Listed below are 9 crystals of two elements, each with its transverse speed of sound and elastic constant C11, all calculated with PBEsol as implemented in the unnamed plane-wave code.

| crystal | transverse speed of sound (km/s) | C11 (GPa) |
|---|---|---|
| NiGe2 (fluorite) | 2.17 | 168 |
| IrSn2 (fluorite) | 1.81 | 183 |
| AlIr (CsCl type) | 2.70 | 329 |
| IrO2 (Pa-3) | 3.45 | 500 |
| CuBr (zinc blende) | 1.53 | 64 |
| W4Mo3 (I4/mmm) | 3.01 | 520 |
| Hf6Ta (I4/mmm) | 1.66 | 179 |
| ThRu2 (cubic Laves) | 1.05 | 202 |
| GePb (wurtzite) | 1.62 | 69 |

At the extremes of the table are IrO2, whose transverse speed of sound of 3.45 km/s is the highest transverse speed of sound listed, and ThRu2, whose transverse speed of sound of 1.05 km/s is the lowest transverse speed of sound. Crystals with a higher transverse speed of sound tend, on the whole, to have a higher elastic constant C11 as well. NiGe2 departs from this tendency. Its transverse speed of sound is higher than that of ThRu2 (2.17 km/s against 1.05 km/s), yet its elastic constant C11 is lower (168 GPa against 202 GPa). Of the crystals in the table, 3 contain iridium. Their mean transverse speed of sound is 2.65 km/s, while that of the remaining crystals is 1.84 km/s.